The effective electron mass and minimum direct gap given here for 8 crystals that contain tellurium are computed values. They come from PBE calculations carried out with CP2K. Structural relaxation was done separately, using PBEsol. The column for mean atomic mass needs no calculation. The formula of each crystal determines it.

| crystal | structure | electron mass (mₑ) | mean atomic mass (u) | minimum direct gap (eV) |
|---|---|---|---|---|
| BaPTe3 | P2_1/c | 0.472 | 110 | 1.0 |
| Sn3TeSe3S2 | R3 | 0.286 | 87 | 0.6 |
| NaAlTe2 | I4/mcm | 0.279 | 76 | 1.3 |
| Y2TeO2 | I4/mmm | 1.945 | 67 | 2.3 |
| W2TeO9 | P-3m1 | 0.598 | 53 | 2.1 |
| WTeO6 | P2_1 | 0.553 | 51 | 1.5 |
| Mg6TeSeS4 | P3 | 0.242 | 40 | 2.7 |
| Li4TeO5 | P-1 | 0.663 | 24 | 2.9 |

There is an inverse tendency between mean atomic mass and minimum direct gap. Crystals with a higher mean atomic mass mostly show a smaller minimum direct gap. An example against the trend is Y2TeO2. Its mean atomic mass of 67 u exceeds the 51 u of WTeO6. Its minimum direct gap of 2.3 eV is nonetheless larger than that of WTeO6, which is 1.5 eV. The minimum direct gap of Li4TeO5 is the largest in this set, at 2.9 eV. At the other end, Sn3TeSe3S2 has a minimum direct gap of 0.6 eV. The mean minimum direct gap is 2.2 eV for the 4 crystals that contain oxygen. It is 1.4 eV for all other crystals listed.